The values of mean nearest-neighbour distance and surface energy shown here for 9 films that contain copper come from PET-OMAD-S calculations carried out in UPET.

| crystal | crystal structure | film | mean nearest-neighbour distance (Å) | surface energy (J/m²) |
|---|---|---|---|---|
| LuCuIN(11-20) | P3m1 | 5.6 Å | 2.09 | 0.8 |
| Cu2S(001) | P4_32_12 | 13.0 Å | 2.22 | 0.6 |
| CuBiTeO(100) | P4/nmm | 6.1 Å | 2.36 | 0.5 |
| AlCu2Ag2(110) | I4mm | 6.3 Å | 2.53 | 1.2 |
| Al2CuIr(110) | P4/mmm | 6.3 Å | 2.53 | 1.5 |
| ScCu(010) | Cmcm | 9.9 Å | 2.62 | 1.1 |
| CuPtSn2(10-10) | P-3m1 | 10.6 Å | 2.62 | 0.9 |
| TaCu(10-10) | R-3m | 5.7 Å | 2.63 | 2.0 |
| Hf2Cu(001) | I4/mmm | 5.5 Å | 2.75 | 2.4 |

The surface energy ranges from 0.5 J/m² for CuBiTeO(100) up to 2.4 J/m² for Hf2Cu(001). Broadly speaking, crystals whose mean nearest-neighbour distance is larger mostly have a higher surface energy too. Comparing CuBiTeO(100) and LuCuIN(11-20) shows an exception. The mean nearest-neighbour distance is larger for CuBiTeO(100) (2.36 Å) than for LuCuIN(11-20) (2.09 Å). The surface energy, however, is lower for CuBiTeO(100) (0.5 J/m²) than for LuCuIN(11-20) (0.8 J/m²). The mean nearest-neighbour distance of CuPtSn2(10-10) and of TaCu(10-10) is nearly identical, at 2.62 Å and 2.63 Å, yet the surface energy is 0.9 J/m² for CuPtSn2(10-10) and 2.0 J/m² for TaCu(10-10).